Computed maximum atomic spin moment and distance to the site's neighbours across antimony-doped crystals

We report the maximum atomic spin moment and distance to the site's neighbours of 13 antimony-doped crystals. The values were obtained from PBEsol calculations in VASP.

```
crystal     crystal structure                             defect  max. spin moment of an atom (μB)  mean distance to neighbours (Å)
GeFe2O4                spinel         Sb-doped, cell of 28 atoms                              3.56                             2.06
Zn4CdSe4S                 R3m         Sb-doped, cell of 30 atoms                              0.24                             2.80
RbNiCl3              P6_3/mmc         Sb-doped, cell of 30 atoms                              1.38                             2.62
Si2GeN4                P2_1/m         Sb-doped, cell of 28 atoms                              0.18                             2.03
MgCu2SiS4              Pmn2_1         Sb-doped, cell of 32 atoms                              0.13                             2.51
SiGeO4                    I-4         Sb-doped, cell of 30 atoms                              0.23                             1.98
Pt3Se5S                     –  Sb-doped, sheet, cell of 36 atoms                              0.07                             2.65
Mn2P                    P-62m         Sb-doped, cell of 27 atoms                              2.78                             2.49
Mg4TeSe3                P-43m         Sb-doped, cell of 32 atoms                              0.24                             2.79
TiVO4                 P-42_1m         Sb-doped, cell of 24 atoms                              1.30                             1.99
SiO2                     Fddd         Sb-doped, cell of 36 atoms                              0.21                             1.97
MgZn4BeSe6               P3m1         Sb-doped, cell of 36 atoms                              0.24                             2.82
Si3GeO8                   P-4         Sb-doped, cell of 24 atoms                              0.21                             1.99
```

The distance to the site's neighbours is largest for Sb-doped MgZn4BeSe6 and smallest for Sb-doped SiO2. In this table, the maximum atomic spin moment and the distance to the site's neighbours show no clear relation. Separating the 5 crystals that contain oxygen from the rest gives mean distance to the site's neighbours values of 2.00 Å and 2.59 Å, respectively.